The table lists the density, formation energy, density of states near the Fermi level and mean nearest-neighbour distance of 7 crystals of space group Cmme, which I calculated with PBEsol in the unnamed plane-wave code.

| crystal | density (g/cm³) | formation energy (eV/atom) | DOS within 0.2 eV of the Fermi level (states/eV per atom) | mean nearest-neighbour distance (Å) |
|---|---|---|---|---|
| Al2CoCu | 6.044 | -0.415 | 0.114 | 2.48 |
| Al2CuRu | 6.917 | -0.490 | 0.481 | 2.53 |
| InAuO | 9.198 | -0.265 | 0.095 | 2.12 |
| NbMo | 9.601 | -0.065 | 0.638 | 2.71 |
| Al2CuIr | 9.714 | -0.662 | 0.083 | 2.54 |
| NbW | 13.941 | -0.045 | 0.614 | 2.73 |
| NbRe | 14.541 | -0.002 | 0.806 | 2.69 |

- NbRe has the highest formation energy in the table (-0.002 eV/atom), and Al2CuIr has the lowest formation energy (-0.662 eV/atom).
- The density of states near the Fermi level and the formation energy tend to go together: a higher density of states near the Fermi level mostly comes with a higher formation energy.
- Al2CuRu and InAuO go against this. Al2CuRu has the higher density of states near the Fermi level of the two (0.481 states/eV per atom against 0.095 states/eV per atom), but its formation energy of -0.490 eV/atom is lower than the -0.265 eV/atom of InAuO.
- Split by whether they contain copper, the crystals give mean formation energies of -0.522 eV/atom (the 3 that do) and -0.094 eV/atom (the rest).